Here are 8 films with (100) faces with their band gap, electron affinity and ionisation energy. The values come from r2SCAN+D4 calculations run in VASP 6.6.1. For the geometries, I used structures that had already been relaxed with PBE, a different method.

```
crystal          crystal structure                    film  band gap (eV)  electron affinity (eV)  ionisation energy (eV)
Li2SO4(100)                 P2_1/c                   8.1 Å           6.60                   0.969                    7.57
LaCuSO(100)                 P4/nmm                   8.0 Å           1.88                   2.186                    4.06
MgO(100)                  P4_2/mnm                  13.9 Å           3.53                   2.226                    5.76
CaMgH4(100)                 P2_1/m                  11.5 Å           3.06                   3.047                    6.11
Cd2HgTe3(100)                I-4m2                   4.7 Å           1.75                   3.783                    5.53
Zn4HgTeSe4(100)               Imm2                   6.3 Å           1.56                   4.062                    5.62
Al5SbAsP3(100)                   –  8 Å, Sb at the surface           1.52                   4.171                    5.69
Al5As2P3(100)                    –  8 Å, As at the surface           1.67                   4.218                    5.89
```

There is a general tendency for the band gap to be smaller where the electron affinity is larger, with some exceptions. A case that breaks the pattern is MgO(100). Its electron affinity is larger than that of LaCuSO(100) (2.226 eV vs. 2.186 eV), and still its band gap is larger, 3.53 eV against 1.88 eV for LaCuSO(100).